For 6 crystals that contain lead the formation energy, density of states near the Fermi level and maximum zone-centre phonon frequency without LO shift were computed with PBEsol, using the unnamed plane-wave code, and the results are listed below.

```
crystal,formation energy (eV/atom),DOS within 0.2 eV of the Fermi level (states/eV per atom),"max. phonon at Γ, no LO shift (cm⁻¹)"
RuPbO3 (cubic perovskite),-0.97,0.644,553
AuPb4 (Ccce),-0.03,0.504,110
MgCdPb2Sb4 (I-4),0.07,0.088,253
SiSn2Pb (P2_1/m),0.21,0.112,320
Co2Sn3Pb (Fmm2),-0.02,0.548,212
La2Pd2Pb (P4/mbm),-0.83,0.646,149
```

Looking at the formation energy, the range runs from -0.97 eV/atom for RuPbO3 up to 0.21 eV/atom for SiSn2Pb. Crystals with a higher formation energy tend to have a lower density of states near the Fermi level, though this is a tendency rather than a strict rule. The trend does not hold everywhere. SiSn2Pb has a higher formation energy than MgCdPb2Sb4 (0.21 eV/atom vs. 0.07 eV/atom), and still its density of states near the Fermi level (0.112 states/eV per atom) is higher than that of MgCdPb2Sb4 (0.088 states/eV per atom).